What follows is a table of minimum optical phonon frequency and mean nearest-neighbour distance for 10 crystals that contain platinum, all of it calculated with MACE-MPA-0 in MACE.

| crystal | structure | min. optical phonon at Γ (cm⁻¹) | mean nearest-neighbour distance (Å) |
|---|---|---|---|
| InPtSn | Pmmn | 39.3 | 2.80 |
| Al4Pt2W3 | C222 | −83.3 | 2.65 |
| Al2CuPt2Ir | P-4m2 | −83.0 | 2.55 |
| TiFeNiPt | P4mm | 125.2 | 2.55 |
| Ni5Pt | C2/m | 111.8 | 2.53 |
| Co2Pt2GePb | P-6m2 | −41.2 | 2.51 |
| NiPd2PtGe2 | P-4m2 | 72.5 | 2.46 |
| PtIrSi2 | Pmn2_1 | 52.8 | 2.43 |
| Hf2Pt3Rh3B2 | P4mm | −36.4 | 2.23 |
| PtRhO4 | Cmmm | 39.2 | 2.00 |

The minimum optical phonon frequencies range from −83.3 cm⁻¹ for Al4Pt2W3 up to 125.2 cm⁻¹ for TiFeNiPt. I looked for a link between the mean nearest-neighbour distance and the minimum optical phonon frequency in these crystals and did not find a clear one.

The negative numbers among these phonon frequencies stand for imaginary ones. Their presence means this form of the structure is not stable.